### Computed change in volume per atom and distance to the site's neighbours for niobium-doped crystals

The table holds 17 niobium-doped crystals with their change in volume per atom and distance to the site's neighbours, all calculated with r2SCAN+D3(BJ) using the unnamed code.

| crystal | crystal structure | defect | change in volume (%) | mean distance to neighbours (Å) |
|---|---|---|---|---|
| ZnTe | zinc blende | Nb-doped, cell of 32 atoms | 1.3 | 2.759 |
| Ge3N4 | P31c | Nb-doped, cell of 28 atoms | 2.8 | 1.974 |
| HfS3 | P2_1/m | Nb-doped, cell of 48 atoms | -0.7 | 2.570 |
| TiSe2 | R-3m | Nb-doped, cell of 36 atoms | -0.1 | 2.581 |
| Zr2TiSe4S2 | P3m1 | Nb-doped, cell of 36 atoms | -1.6 | 2.609 |
| ZrTiS4 | P-3m1 | Nb-doped, cell of 24 atoms | -2.6 | 2.473 |
| TaSe2 | P-6m2 | Nb-doped, cell of 36 atoms | 0.0 | 2.599 |
| TaS2 | R-3m | Nb-doped, cell of 24 atoms | 0.0 | 2.478 |
| TaTe4 | P4/mcc | Nb-doped, cell of 40 atoms | -0.1 | 2.893 |
| Ta2W2TeS7 | P3m1 | Nb-doped, cell of 48 atoms | 0.6 | 2.589 |
| Sr2HfTiO6 | I4/m | Nb-doped, cell of 40 atoms | -0.5 | 2.000 |
| TiS2 | CdI2 type | Nb-doped, cell of 27 atoms | 0.0 | 2.450 |
| InSe | P6_3/mmc | Nb-doped, cell of 32 atoms | -0.6 | 2.610 |
| WMoSe2S2 | P3m1 | Nb-doped, cell of 48 atoms | 0.1 | 2.496 |
| ZrSnSe2S2 | P3m1 | Nb-doped, cell of 24 atoms | -0.2 | 2.563 |
| TiRu | CsCl type | Nb-doped, cell of 32 atoms | 0.6 | 2.660 |
| HfTe2 | CdI2 type | Nb-doped, cell of 27 atoms | -2.0 | 2.836 |

Nb-doped Ge3N4 has the largest change in volume per atom in the table (2.8 %), and Nb-doped ZrTiS4 has the smallest change in volume per atom (-2.6 %). In these crystals the change in volume per atom and the distance to the site's neighbours look unrelated.